Each row is one of 13 films that contain gallium. The columns hold electron affinity and minimum direct gap. The values come from PBE calculations run in Quantum ESPRESSO 7.5.

\begin{tabular}{lrrrr}
\hline
crystal & crystal structure & film & electron affinity (eV) & minimum direct gap (eV) \\
\hline
AlGa2InAs4(11-20) & R3m & 8.3 Å & 3.89 & 1.147 \\
Al3GaSb2P2(11-20) & R3m & 8.3 Å & 4.12 & 1.246 \\
GaAlP2(11-20) & P3m1 & 3.9 Å & 3.77 & 2.218 \\
GaIn5As6(010) & Cm & 6.5 Å & 4.29 & 0.769 \\
AlGaInN3(11-20) & P3m1 & 9.9 Å & 4.36 & 0.986 \\
GaInN2(11-20) & R3m & 8.5 Å & 4.64 & 0.610 \\
AlGa2As2P(11-20) & P3m1 & 4.0 Å & 3.65 & 1.893 \\
AlGaSbP(11-20) & R3m & 4.2 Å & 3.71 & 1.795 \\
AlGaO3(100) & C2/m & 6.0 Å & 4.08 & 3.111 \\
AlGa4As5(11-20) & R3m & 6.1 Å & 4.73 & 0.612 \\
Al4GaAs2P3(100) & Imm2 & 5.9 Å & 5.04 & 0.625 \\
AlGa2SbAs2(11-20) & P3m1 & 6.3 Å & 4.67 & 0.458 \\
ScAl2Ga3N6(10-10) & P31m & 14.6 Å & 3.68 & 2.234 \\
\hline
\end{tabular}

The minimum direct gap ranges from 0.458 eV for AlGa2SbAs2(11-20) to 3.111 eV for AlGaO3(100). The electron affinities mostly run against the minimum direct gaps. A crystal with a larger minimum direct gap usually has a smaller electron affinity. AlGaO3(100) and AlGa2As2P(11-20) are one exception to this. The minimum direct gap of AlGaO3(100) is larger (3.111 eV against 1.893 eV). Its electron affinity is larger (4.08 eV against 3.65 eV). For the 6 crystals that contain arsenic, the minimum direct gap averages 0.917 eV. For all others it averages 1.743 eV.